## Calculated density of states near the Fermi level, volume per atom and density, crystals that contain carbon

Runs in SIESTA with PW91 gave the density of states near the Fermi level, volume per atom and density of the 13 crystals that contain carbon listed in the table. Mean atomic masses were taken from the formulas, not from the calculations.

```
crystal           DOS within 0.2 eV of the Fermi level (states/eV per atom)  mean atomic mass (u)  volume per atom (Å³)  density (g/cm³)
SiC (NiAs type)                                                        0.12                 20.05                  8.67            3.840
VAlC2 (R-3m)                                                           0.26                 25.49                  9.37            4.516
Ti4CN3 (P4/mmm)                                                        0.40                 30.69                  9.77            5.218
NbAlC2 (R-3m)                                                          0.19                 35.98                 10.65            5.609
YNi2B2C (I4/mmm)                                                       0.49                 39.99                 10.88            6.101
SiSn2C5 (R3m)                                                          0.07                 40.70                 12.85            5.257
Zr4CN3 (P4/mmm)                                                        0.32                 52.37                 12.44            6.991
YAg2B2C (I4/mmm)                                                       0.26                 56.38                 13.96            6.707
Zr2HfCN2 (I4mm)                                                        0.26                 66.83                 12.37            8.974
Zr5TaC4 (P3m1)                                                         0.53                 68.51                 15.44            7.367
Hf2TiCN2 (Imm2)                                                        0.32                 74.15                 11.44           10.766
TaNbCN (Pm)                                                            0.55                 74.97                 11.29           11.023
TaAlWC (R3m)                                                           0.75                100.95                 14.33           11.696
```

In most cases, a crystal with a higher density also showed a higher density of states near the Fermi level. One case ran the other way: YAg2B2C, with the higher density (6.707 g/cm³ against 5.218 g/cm³ for Ti4CN3), had a density of states near the Fermi level of 0.26 states/eV per atom, lower than the 0.40 states/eV per atom of Ti4CN3. The density of states near the Fermi level was highest for TaAlWC (0.75 states/eV per atom) and lowest for SiSn2C5 (0.07 states/eV per atom).